**Maximum zone-centre phonon frequency without LO shift and lattice parameter a of crystals with the fluorite structure that contain hydrogen**

Here are 9 crystals with the fluorite structure that contain hydrogen with their maximum zone-centre phonon frequency without LO shift and lattice parameter a. The values come from PBEsol calculations run in VASP 6.6.1.

```
crystal  max. phonon at Γ, no LO shift (cm⁻¹)   a (Å)
VH2                                      1383  4.1650
SmH2                                      972  5.4422
EuH2                                      962  5.4723
BaH2                                      766  6.2730
AcH2                                      947  5.8388
YH2                                      1120  5.1498
TaH2                                     1316  4.4961
TiH2                                     1312  4.3760
ErH2                                     1108  5.1472
```

On the whole, maximum zone-centre phonon frequency without LO shift goes down as lattice parameter a goes up: where the lattice parameter a is larger, the maximum zone-centre phonon frequency without LO shift tends to be lower. YH2 and ErH2 go against this. YH2 has the larger lattice parameter a of the two (5.1498 Å against 5.1472 Å), yet its maximum zone-centre phonon frequency without LO shift is higher: 1120 cm⁻¹ against 1108 cm⁻¹. VH2 has the highest maximum zone-centre phonon frequency without LO shift in the table at 1383 cm⁻¹, and BaH2 the lowest at 766 cm⁻¹.